Here are the calculated bulk modulus, Debye temperature, minimum optical phonon frequency and mean nearest-neighbour distance for 13 crystals of space group P2, obtained with MACE-MPA-0 in MACE 0.3.16.

| crystal | bulk modulus (GPa) | elastic Debye temperature (K) | min. optical phonon at Γ (cm⁻¹) | mean nearest-neighbour distance (Å) |
|---|---|---|---|---|
| SiSn3O8 | 201 | 573.05 | 136 | 1.9132 |
| ZrHfMoSi6 | 185 | 523.73 | 110 | 2.5853 |
| MgTiTa2O8 | 156 | 487.58 | 83 | 1.9342 |
| Zr3HfO8 | 155 | 463.54 | 110 | 2.0619 |
| MgZrTa2O8 | 155 | 445.27 | 89 | 1.9695 |
| ZrHfNb2O8 | 190 | 443.29 | 71 | 2.0184 |
| MgHfTa2O8 | 158 | 433.52 | 90 | 1.9675 |
| HfTi2SnO8 | 165 | 423.87 | 109 | 1.9661 |
| HfTa2ZnO8 | 160 | 394.11 | 86 | 1.9629 |
| CaHfTa2O8 | 145 | 382.94 | 89 | 1.9804 |
| Cu2AgPt | 143 | 261.29 | 48 | 2.6856 |
| Ba2ZnHgO4 | 64 | 208.28 | 17 | 2.1629 |
| SiSnS4 | 22 | 168.60 | 13 | 2.2265 |

The bulk modulus is highest for SiSn3O8 (201 GPa) and lowest for SiSnS4 (22 GPa). On the whole, the Debye temperature is higher where the bulk modulus is higher. Not every pair follows the tendency. HfTi2SnO8 has a higher bulk modulus than Zr3HfO8 (165 GPa against 155 GPa), yet its Debye temperature of 423.87 K is lower than the 463.54 K of Zr3HfO8. Along MgTiTa2O8 156 GPa, MgZrTa2O8 155 GPa, MgHfTa2O8 158 GPa, where only one element moves down a group, the bulk modulus does not change in one direction.